For each of 9 films with (111) faces, the table lists the work function and density of states near the Fermi level. These are computed values, obtained with RPBE as implemented in Quantum ESPRESSO.

| crystal | crystal structure | film | work function (eV) | DOS within 0.2 eV of the Fermi level (states/eV per atom) |
|---|---|---|---|---|
| ZrTi(111) | – | 10 Å, Ti at the surface | 3.729 | 1.50 |
| Ag(111) | fcc | 12.0 Å | 4.281 | 0.30 |
| Ag2Au(111) | – | 7 Å, Ag at the surface | 4.592 | 0.30 |
| ZrHf(111) | – | 10 Å, Hf at the surface | 4.274 | 1.68 |
| Au(111) | – | 7 Å, Au at the surface | 5.219 | 0.33 |
| Ni2Au(111) | – | 7 Å, Ni at the surface | 4.617 | 2.25 |
| Zr(111) | – | 10 Å, Zr at the surface | 4.144 | 1.76 |
| ZrTa(111) | – | 10 Å, Ta at the surface | 4.471 | 1.84 |
| Cu2Au(111) | – | 7 Å, Cu at the surface | 4.431 | 0.36 |

No crystal in the table exceeds the work function of Au(111), which is 5.219 eV, and none falls below that of ZrTi(111), which is 3.729 eV. Sorting the crystals by density of states near the Fermi level does not bring the work function into any recognisable order. If we separate the 4 crystals that contain gold from the rest, their mean work function is 4.715 eV, against 4.180 eV for the rest.